# Crystals that contain cobalt: volume per atom and density of states near the Fermi level

The table lists volume per atom and density of states near the Fermi level for 10 crystals that contain cobalt, calculated with PBE in Quantum ESPRESSO. Mean atomic masses are taken from the formulas, not from the calculations.

\begin{tabular}{lrrr}
\hline
crystal & volume per atom (Å³) & mean atomic mass (u) & DOS within 0.2 eV of the Fermi level (states/eV per atom) \\
\hline
Co2NiRu (P4/mmm) & 11.8 & 69.41 & 1.3 \\
TaAlCoCu (P4mm) & 13.4 & 82.60 & 0.6 \\
CoNiGe2 (Pmn2\_1) & 13.4 & 65.72 & 0.4 \\
SrCo2As2 (I4/mmm) & 18.4 & 71.07 & 0.7 \\
Co3Ni2Pd (P-3m1) & 11.8 & 66.77 & 1.2 \\
CoIr2Si6 (I4/mmm) & 14.7 & 67.99 & 0.4 \\
CoCu2 (CdI2 type) & 11.6 & 62.01 & 0.8 \\
Fe2Co3Ni3 (R-3m) & 11.3 & 58.07 & 1.4 \\
FeCo3 (Pmm2) & 11.1 & 58.16 & 1.1 \\
YCo2B2 (I4/mmm) & 11.8 & 45.68 & 0.3 \\
\hline
\end{tabular}

- In most cases, the larger the volume per atom, the higher the mean atomic mass.
- One exception: CoNiGe2, with volume per atom 13.4 Å³, has a mean atomic mass of 65.72 u, while Co2NiRu, with volume per atom 11.8 Å³, has 69.41 u. So CoNiGe2 has the larger volume per atom but its mean atomic mass is lower.
- Compared with CoCu2, YCo2B2 too has the larger volume per atom (11.8 Å³ against 11.6 Å³) but a mean atomic mass that is lower (45.68 u against 62.01 u).
- Similar volume per atom, different mean atomic mass: CoCu2 (11.6 Å³, 62.01 u) and YCo2B2 (11.8 Å³, 45.68 u).
- SrCo2As2 has the largest volume per atom in the table (18.4 Å³), FeCo3 the smallest (11.1 Å³).